This table covers band gap and ionisation energy for 16 films that contain aluminium. The numbers come from calculations. They were run in GPAW with PBEsol. Before these calculations, the structures were relaxed. The method for that step was PBE.

| crystal | crystal structure | film | band gap (eV) | ionisation energy (eV) |
|---|---|---|---|---|
| AlGaSbP(11-20) | R3m | 6.2 Å | 0.149 | 5.1 |
| GaAlP2(11-20) | R3m | 5.8 Å | 0.479 | 5.6 |
| Al6Ga4Sb5As5(100) | – | 8 Å, Sb at the surface | 0.551 | 4.6 |
| AlIn2As3(010) | Cc | 19.2 Å | 0.665 | 4.9 |
| AlSb(110) | zinc blende | 8.8 Å | 0.753 | 4.9 |
| Sc3Al2BN6(11-20) | – | 9 Å, B at the surface | 0.776 | 3.7 |
| Al2GaAsP2(010) | Imm2 | 11.8 Å | 0.989 | 5.3 |
| AlBN2(010) | Cm | 4.0 Å | 1.113 | 4.8 |
| Al3Ga2As5(100) | – | 8 Å, As at the surface | 1.115 | 5.2 |
| Al4GaAs2P3(100) | Imm2 | 7.9 Å | 1.278 | 5.5 |
| Al5In2N7(11-20) | – | 11 Å, In at the surface | 1.289 | 5.2 |
| AlInSbAs(11-20) | R3m | 4.4 Å | 1.442 | 5.2 |
| Al2AsP(11-20) | P3m1 | 7.9 Å | 1.761 | 5.7 |
| AlGaInP3(11-20) | P3m1 | 4.0 Å | 2.063 | 5.7 |
| AlAuC2N4(010) | C2/m | 4.8 Å | 2.526 | 5.6 |
| AlN(10-10) | wurtzite | 13.6 Å | 2.689 | 5.7 |

A larger band gap mostly goes with a higher ionisation energy. The link is not strict. Not every pair fits. AlBN2(010) has the larger band gap, 1.113 eV compared with 0.479 eV for GaAlP2(11-20). Its ionisation energy, 4.8 eV, is lower than the 5.6 eV of GaAlP2(11-20). The same kind of exception appears with Sc3Al2BN6(11-20) and AlGaSbP(11-20). Sc3Al2BN6(11-20) has the larger band gap of the two. It has 0.776 eV, and AlGaSbP(11-20) has 0.149 eV. The ionisation energy of Sc3Al2BN6(11-20) is nonetheless lower. Sc3Al2BN6(11-20) has 3.7 eV, and AlGaSbP(11-20) has 5.1 eV. Averages help here. The 6 crystals that contain phosphorus reach a mean ionisation energy of 5.5 eV. The rest give a mean of 5.0 eV.